Crystals that contain yttrium: bulk modulus and mean nearest-neighbour distance

For 8 crystals that contain yttrium, the table gives the bulk modulus and mean nearest-neighbour distance that PET-MAD-S 1.6 calculations in UPET yield.

```
crystal            bulk modulus (GPa)  mean nearest-neighbour distance (Å)
LiY6Al (P-6m2)                  38.63                                3.324
RbYCdN2 (P-4m2)                 41.52                                2.489
Y3GaCdS7 (P6_3)                 56.61                                2.512
KYPt2As2 (Pmm2)                 71.28                                2.672
Ba2YTaO6 (Fm-3m)               139.62                                2.218
Y2ScIn3N6 (Pm)                 140.23                                2.178
YSc2InN4 (Pmm2)                179.44                                2.275
YSc2AlN4 (I4/mmm)              186.85                                2.141
```

Of all entries, YSc2AlN4 has the highest bulk modulus, at 186.85 GPa, and LiY6Al the lowest bulk modulus, at 38.63 GPa. Crystals with a higher bulk modulus mostly have a smaller mean nearest-neighbour distance. The tendency does not hold for KYPt2As2 and RbYCdN2. Although KYPt2As2 has a higher bulk modulus (71.28 GPa against 41.52 GPa), its mean nearest-neighbour distance is larger than that of RbYCdN2 (2.672 Å against 2.489 Å). Splitting the table, we find a mean bulk modulus of 168.84 GPa for the 3 crystals that contain scandium and of 69.53 GPa for all others.